**Computed band gap and density of crystals that contain indium**

We calculate the band gap and density of 11 crystals that contain indium with r2SCAN, using the unnamed code, and collect the results below.

```json
[
  {"crystal": "LiInO2 (P6_3/mmc)", "band gap (eV)": 2.40, "density (g/cm³)": 4.749},
  {"crystal": "GaInAsP (Pmc2_1)", "band gap (eV)": 0.96, "density (g/cm³)": 4.992},
  {"crystal": "GaIn3AsP3 (Cm)", "band gap (eV)": 0.87, "density (g/cm³)": 4.837},
  {"crystal": "InAlSb2 (R3m)", "band gap (eV)": 0.86, "density (g/cm³)": 4.966},
  {"crystal": "AlGa3In2As6 (P31m)", "band gap (eV)": 0.51, "density (g/cm³)": 5.150},
  {"crystal": "AlGa2In3As6 (P31m)", "band gap (eV)": 0.45, "density (g/cm³)": 5.194},
  {"crystal": "Al3In3SbAs2P3 (Pm)", "band gap (eV)": 0.40, "density (g/cm³)": 4.356},
  {"crystal": "InCuO (Cmme)", "band gap (eV)": 0.00, "density (g/cm³)": 6.050},
  {"crystal": "In3Ni2Au (Cmmm)", "band gap (eV)": 0.00, "density (g/cm³)": 9.750},
  {"crystal": "In2O3 (P-4m2)", "band gap (eV)": 0.00, "density (g/cm³)": 6.555},
  {"crystal": "La4InSnPb4 (P4/m)", "band gap (eV)": 0.00, "density (g/cm³)": 8.377}
]
```

- In general, where the density is higher, the band gap is smaller.
- One exception is GaInAsP compared with Al3In3SbAs2P3. Its density is higher (4.992 g/cm³ against 4.356 g/cm³), while its band gap is larger (0.96 eV against 0.40 eV).
- LiInO2 and GaIn3AsP3 agree closely in density at 4.749 g/cm³ and 4.837 g/cm³, but their band gaps of 2.40 eV and 0.87 eV are clearly apart.